# Young's modulus, mean nearest-neighbour distance and elastic constant C11 of crystals of space group P3m1

For 17 crystals of space group P3m1, the Young's modulus, mean nearest-neighbour distance and elastic constant C11 were calculated with PET-OMat-S. The calculations were run in UPET, and the results are collected in the table.

```
crystal      Young's modulus (GPa)  mean nearest-neighbour distance (Å)  C11 (GPa)
Ta2Mo3CN4                   471.58                                 2.19        585
Si4GeSnC4                   209.91                                 1.97        243
In6PN5                      111.37                                 2.22        160
Al2NiAu                      89.46                                 2.56        148
Al2GaCu2                     78.83                                 2.48        142
Be3HgTe2S2                   78.08                                 2.29         94
In6AsP5                      76.31                                 2.59         98
MgCdCo2O4                    70.18                                 2.02        139
Ga3In3Sb2P4                  69.11                                 2.54         89
In2Cu2Au                     65.94                                 2.63        110
Ge2SnPb3C2                   64.11                                 2.45         75
MgZn3Te2Se2                  50.61                                 2.57         72
Mg3Hg3SeS5                   46.53                                 2.52         75
Mg2ZnCdSe4                   46.27                                 2.57         71
MgCd2HgS4                    46.25                                 2.54         77
SiPb3Se                      25.40                                 2.89         48
GaAuBi2                       9.73                                 2.79         40
```

The elastic constant C11 of Ta2Mo3CN4, 585 GPa, is the highest value in the table. At the other end, 40 GPa is obtained for GaAuBi2. When the crystals are compared by Young's modulus, those with the higher values are mostly found to have a higher elastic constant C11 too. This does not hold for every pair. MgZn3Te2Se2 has a higher Young's modulus than MgCd2HgS4 (50.61 GPa against 46.25 GPa), but a lower elastic constant C11 (72 GPa against 77 GPa).